## Elastic constant C12, elastic constant C13 and minimum optical phonon frequency of crystals that contain zinc

Below are elastic constant C12, elastic constant C13 and minimum optical phonon frequency of 17 crystals that contain zinc, calculated with PET-OMat-S using UPET 0.3.1. Mean atomic masses are from the formulas, not from the runs.

| crystal | C12 (GPa) | C13 (GPa) | min. optical phonon at Γ (cm⁻¹) | mean atomic mass (u) |
|---|---|---|---|---|
| MgZn2Ni (P4/mmm) | 89.9 | 71.7 | 131 | 53.44 |
| ZnSnTeSe (R3m) | 27.5 | 3.5 | 17 | 97.67 |
| Mg6Zn2CN (P4/mmm) | 39.7 | 41.1 | 98 | 30.26 |
| Zn5AlAgSn (R3m) | 63.3 | 41.7 | 38 | 72.56 |
| YZn3C2 (P6/mmm) | 122.5 | 64.2 | −295 | 51.51 |
| Cs2ZrZn3F12 (R-3m) | 32.1 | 21.9 | 28 | 43.40 |
| Zn3Pt2 (P6_3/mmc) | 92.4 | 101.6 | 42 | 117.26 |
| Zn2HgTe3 (P3m1) | 25.6 | 22.9 | 26 | 119.02 |
| ZnCu2GeSe4 (I-4) | 49.5 | 48.9 | 60 | 72.62 |
| ZnIrP2 (R3m) | 110.8 | 74.6 | 49 | 79.89 |
| HfZnO3 (R-3) | 153.5 | 83.8 | 99 | 58.37 |
| CdZnS2 (R3m) | 40.3 | 37.4 | 55 | 60.48 |
| CaZnTeSe (R3m) | 26.4 | 25.3 | 35 | 78.01 |
| Zn3Te2S (P3m1) | 32.6 | 25.3 | 37 | 80.57 |
| Mn2ZnCd (P4/mmm) | 35.6 | 71.8 | 99 | 71.92 |
| ZnCdPbSe3 (P3m1) | 34.5 | 28.0 | 12 | 103.65 |
| TiZnNiCu (P4mm) | 129.6 | 107.2 | 139 | 58.87 |

The elastic constant C13 ranges from 3.5 GPa for ZnSnTeSe to 107.2 GPa for TiZnNiCu. Where the elastic constant C13 is higher, the elastic constant C12 is mostly higher as well. An exception: Mn2ZnCd has a higher elastic constant C13 than Zn5AlAgSn (71.8 GPa, 41.7 GPa), and still its elastic constant C12 is lower (35.6 GPa, 63.3 GPa). A further case is Zn3Pt2, whose elastic constant C13 of 101.6 GPa is higher than the 64.2 GPa of YZn3C2, even though its elastic constant C12 of 92.4 GPa is lower than the 122.5 GPa of YZn3C2. MgZn2Ni and Mn2ZnCd have nearly the same elastic constant C13 (71.7 GPa, 71.8 GPa) but clearly different elastic constant C12: 89.9 GPa vs 35.6 GPa. The 4 crystals that contain tellurium have a mean elastic constant C13 of 19.2 GPa, the others 61.1 GPa. Where the table lists a negative frequency, read it as imaginary. The structure is then not stable in this form.